# Crystals of space group P3m1: density, mean nearest-neighbour distance and net spin moment per atom

Here, 7 crystals of space group P3m1 are listed with their density, mean nearest-neighbour distance and net spin moment per atom. Each value was computed with PBE+D3(BJ) in VASP 6.6.1.

```
crystal     density (g/cm³)  mean nearest-neighbour distance (Å)  net moment per atom (μB)
ReMoSe3S                8.1                                 2.48                     0.030
NbReSe3S                7.7                                 2.51                     0.030
VMo3Se3S5               5.7                                 2.42                     0.066
VMoTe2S2                6.4                                 2.48                     0.122
VW3Te2Se6               8.9                                 2.56                     0.070
Re2W2TeSe7              9.7                                 2.54                     0.073
Ti2ReWS8                5.6                                 2.41                     0.041
```

The columns for density and mean nearest-neighbour distance show a trend. The mean nearest-neighbour distance mostly increases as the density increases. Comparing ReMoSe3S and NbReSe3S shows an exception. The density is higher for ReMoSe3S (8.1 g/cm³) than for NbReSe3S (7.7 g/cm³). The mean nearest-neighbour distance, however, is smaller for ReMoSe3S (2.48 Å) than for NbReSe3S (2.51 Å). I split the table into two groups. The 3 crystals that contain tellurium have a mean density of 8.3 g/cm³. For the rest, the mean is 6.8 g/cm³. Among these crystals, the density is highest for Re2W2TeSe7, with 9.7 g/cm³. It is lowest for Ti2ReWS8, with 5.6 g/cm³.

Not every crystal here has been made. Some exist only on paper. The calculations do not tell us which ones can be made.